In the following table, 12 crystals that contain titanium are compared by their mean nearest-neighbour distance and formation energy, as calculated with MS-B86bl in VASP.

```
crystal   structure  mean nearest-neighbour distance (Å)  formation energy (eV/atom)
Ti2RuSi2     P4/mbm                               2.4586                     -0.7810
TiAlCuRh      F-43m                               2.6246                     -0.6795
TiTaSi2      P2_1/m                               2.4857                     -0.5511
Ti2AlN         R-3m                               2.2806                     -1.0754
TiPd7         Fm-3m                               2.7529                     -0.3451
TiN       rock salt                               2.1250                     -1.6413
Ti2IrSi2     P4/mbm                               2.4616                     -0.8972
TiSn3O8        Immm                               2.0212                     -1.8789
BaTiO3          R3m                               2.0828                     -3.0460
TiGe           Cmcm                               2.5715                     -0.6482
TiPd3Si8      Pm-3m                               2.5141                     -0.0919
HfTiAl4       F-43m                               2.7579                     -0.3815
```

Among these crystals, TiPd3Si8 shows the highest formation energy (-0.0919 eV/atom), while BaTiO3 shows the lowest (-3.0460 eV/atom). As a rule, though with some exceptions, the formation energy is higher for crystals whose mean nearest-neighbour distance is larger. The tendency does not hold for TiAlCuRh and TiTaSi2: TiAlCuRh has the larger mean nearest-neighbour distance of the two, 2.6246 Å against 2.4857 Å, but its formation energy, -0.6795 eV/atom, is lower than that of TiTaSi2, -0.5511 eV/atom.